Below are 13 crystals of three elements with their density and mean nearest-neighbour distance. The values were calculated with PET-OMat-S, using UPET. For completeness: the mean atomic mass is derived from the formula alone.

| crystal | structure | density (g/cm³) | mean nearest-neighbour distance (Å) | mean atomic mass (u) |
|---|---|---|---|---|
| MgSiP2 | P3m1 | 2.20 | 2.29 | 28.58 |
| NaMgGe | P4/nmm | 2.76 | 2.93 | 39.98 |
| Ga3In2P5 | R3m | 4.27 | 2.43 | 59.37 |
| AlGa2As3 | P6_3mc | 4.57 | 2.49 | 65.20 |
| Ti2NCl | P-6m2 | 4.77 | 2.27 | 36.30 |
| Ti3Al2N5 | C2/m | 4.82 | 2.05 | 26.76 |
| AlAsO4 | P-42_1m | 4.89 | 1.84 | 27.65 |
| Al2PdO4 | spinel | 4.97 | 1.98 | 32.05 |
| TaSbO5 | Pm | 6.43 | 1.94 | 54.67 |
| NbVN2 | Cmc2_1 | 7.18 | 2.14 | 42.97 |
| LaMgHg2 | Heusler | 9.12 | 3.22 | 141.10 |
| Fe7Co4Pt3 | P4/mmm | 11.45 | 2.53 | 86.56 |
| Ta2WMo2 | I4mm | 14.66 | 2.76 | 147.53 |

Of the crystals in the table, LaMgHg2 has the largest mean nearest-neighbour distance, 3.22 Å, and AlAsO4 the smallest mean nearest-neighbour distance, 1.84 Å. In most cases, the crystal with the higher mean atomic mass also has the larger mean nearest-neighbour distance. Not every pair follows the tendency. TaSbO5 has a higher mean atomic mass than MgSiP2 (54.67 u against 28.58 u), yet its mean nearest-neighbour distance of 1.94 Å is smaller than the 2.29 Å of MgSiP2. Ga3In2P5 is another exception. Its mean atomic mass is higher than that of NaMgGe (59.37 u against 39.98 u), yet its mean nearest-neighbour distance is smaller (2.43 Å against 2.93 Å).